Computed values for films that contain aluminium: band gap and ionisation energy

This table lists the band gap and ionisation energy of 9 films that contain aluminium. All values were calculated with optB86b-vdW in VASP. The structures used here were not relaxed with the same method. They had been relaxed with PBEsol first.

```
crystal              crystal structure                    film  band gap (eV)  ionisation energy (eV)
NaAlO2(11-20)                     R-3m                   8.6 Å            2.9                     5.1
AlP(11-20)                    wurtzite                   9.7 Å            1.9                     5.9
Zn7Al7P5S7N2(11-20)                  –  13 Å, N at the surface            1.7                     5.5
Al2S3(0001)                       R-3c                  10.9 Å            1.4                     7.1
Al6SbAsP4(100)                       –  8 Å, Sb at the surface            1.2                     5.6
AlInAs2(11-20)                     R3m                  12.5 Å            1.0                     5.2
AlSb(110)                  zinc blende                   8.7 Å            0.7                     5.0
AlTlAsP(11-20)                    P3m1                   6.2 Å            0.5                     5.3
AlIn2Cu3O6(100)                      –  14 Å, O at the surface            0.2                     5.9
```

For Al2S3(0001) the ionisation energy is 7.1 eV. No crystal in the table goes above that. For AlSb(110) it is 5.0 eV, and none goes below. Now compare ionisation energy and band gap. In this table there is no clear relation between them.